Densities of states near the Fermi level in a set of crystals of four elements

The densities of states near the Fermi level shown here for 14 crystals of four elements were obtained by calculation, with LDA as the method and FLEUR MaX-R8.1 as the program. The geometry of each crystal comes from an earlier relaxation with PBEsol. The mean atomic mass in the table is taken from the formula rather than from the calculations.

| crystal | structure | DOS within 0.2 eV of the Fermi level (states/eV per atom) | mean atomic mass (u) |
|---|---|---|---|
| PtIrSiGe | Pmn2_1 | 0.144 | 122.0 |
| Ba2NbFeO6 | P4/mmm | 0.268 | 51.9 |
| Ti2INF2 | Pmmm | 0.383 | 45.8 |
| Fe2SnPbO6 | Fm-3m | 0.409 | 53.4 |
| ZrHfWN3 | P3m1 | 0.419 | 82.6 |
| LuTi2S4I | P4/mmm | 0.481 | 65.7 |
| HfMo4CN4 | Imm2 | 0.513 | 63.0 |
| Lu4Ag2AuRu | R-3m | 0.549 | 151.7 |
| SrIrPb2O6 | Fm-3m | 0.570 | 79.0 |
| TiTaN2O | Fmmm | 0.588 | 54.6 |
| TiTa2CN2 | P-6m2 | 0.680 | 75.0 |
| Ti3Mn3InAs | Amm2 | 0.997 | 62.3 |
| BaSrRh2O6 | P4/mmm | 1.126 | 52.7 |
| DyTl2CuCl6 | Fm-3m | 1.778 | 84.8 |

The mean atomic mass and the density of states near the Fermi level do not appear to be connected in any evident way here. By mean atomic mass alone, Ba2NbFeO6 (51.9 u) and BaSrRh2O6 (52.7 u) are hard to tell apart. Their densities of states near the Fermi level, 0.268 states/eV per atom and 1.126 states/eV per atom, are clearly different.